This table contains calculated maximum atomic spin moment, elastic constant C11 and Poisson's ratio for 6 crystals of three elements. Method: PBE. Code: VASP 6.6.1.

```
crystal          structure  max. spin moment of an atom (μB)  C11 (GPa)  Poisson's ratio
K2ReBr6              Fm-3m                             2.350      15.99           0.2955
Eu3CdO4              Pm-3m                             6.519     171.97           0.2826
RbMnF3    cubic perovskite                             4.583     102.63           0.3024
Ta2CoMo            Heusler                             0.972     340.88           0.3165
GaFe3C               Pm-3m                             1.157     438.22           0.3128
Li6MnCl8             Fm-3m                             4.435      43.74           0.2506
```

The elastic constant C11 is highest for GaFe3C and lowest for K2ReBr6, at 438.22 GPa and 15.99 GPa respectively. Crystals with a higher elastic constant C11 tend to have a higher Poisson's ratio. A deviation: Eu3CdO4 has elastic constant C11 171.97 GPa and Poisson's ratio 0.2826, while K2ReBr6 has elastic constant C11 15.99 GPa and Poisson's ratio 0.2955. Although the elastic constant C11 of Eu3CdO4 is higher, its Poisson's ratio is lower.